Listing of electron affinity and band gap for films with (010) faces

All values below come from PBE0@PBE calculations in GPAW and give the electron affinity and band gap of 16 films with (010) faces. A prior relaxation with r2SCAN supplies the structures used here.

```
crystal,crystal structure,film,electron affinity (eV),band gap (eV)
CaCd2C3N6(010),C2/m,5.3 Å,2.12,4.28
TlAgSe(010),Pnma,9.2 Å,3.19,2.52
AlGaInAs3(010),Imm2,4.1 Å,3.17,2.82
LaTaO4(010),P2/c,11.3 Å,1.54,6.74
Li5AlO4(010),Pmmn,9.6 Å,1.16,5.35
AlIn2AsP2(010),Cm,8.2 Å,3.34,2.70
Al3As2P(010),Imm2,11.9 Å,3.76,2.42
In2O3(010),Pbcn,8.3 Å,5.63,2.36
Ge6TeSe5(010),Cm,11.9 Å,3.67,1.87
AlGaIn4N6(010),Cm,5.1 Å,4.03,1.98
Cd4PbS5(010),C2/m,3.9 Å,3.11,3.47
Pb3Se2S(010),Immm,9.1 Å,3.16,2.04
Al4GaSb5(010),Imm2,10.9 Å,3.61,1.82
Y2O3(010),Pccn,18.2 Å,1.23,4.28
CaC2(010),C2/c,8.2 Å,2.35,4.27
SnSiO4(010),Cmmm,12.9 Å,4.83,4.16
```

The largest band gap belongs to LaTaO4(010) (6.74 eV), the smallest to Al4GaSb5(010) (1.82 eV). Sorting by band gap roughly reverses the order by electron affinity: the larger the band gap, the smaller the electron affinity, on the whole. Not every pair follows the rule. The band gap of SnSiO4(010) is larger than that of Pb3Se2S(010), 4.16 eV against 2.04 eV, yet its electron affinity, 4.83 eV, is larger than that of Pb3Se2S(010), 3.16 eV. The 5 crystals that contain oxygen have a mean band gap of 4.58 eV, the rest 2.74 eV.